Calculated density and lattice parameter a for crystals with the rock-salt structure

This table holds calculated density and lattice parameter a for 10 crystals with the rock-salt structure. The method was OFR2, run in VASP. The mean atomic mass is not a calculated result. It follows directly from the formula.

```
crystal  density (g/cm³)  mean atomic mass (u)   a (Å)
ScN                  4.3                 29.48  4.4860
GaN                  7.4                 41.87  4.2224
GaP                  5.0                 50.35  5.1012
MgSe                 4.3                 51.64  5.4213
GaAs                 6.5                 72.32  5.2948
InAs                 7.0                 94.87  5.6500
GaSb                 6.9                 95.74  5.6873
HgS                  9.3                116.33  5.4899
InSb                 7.2                118.29  6.0323
BiTe                 8.5                168.29  6.3985
```

Here mean atomic mass and lattice parameter a mostly rise together. A higher mean atomic mass usually comes with a larger lattice parameter a. Compare GaN and ScN. GaN has the higher mean atomic mass, 41.87 u against 29.48 u. But its lattice parameter a, 4.2224 Å, is smaller than the 4.4860 Å of ScN.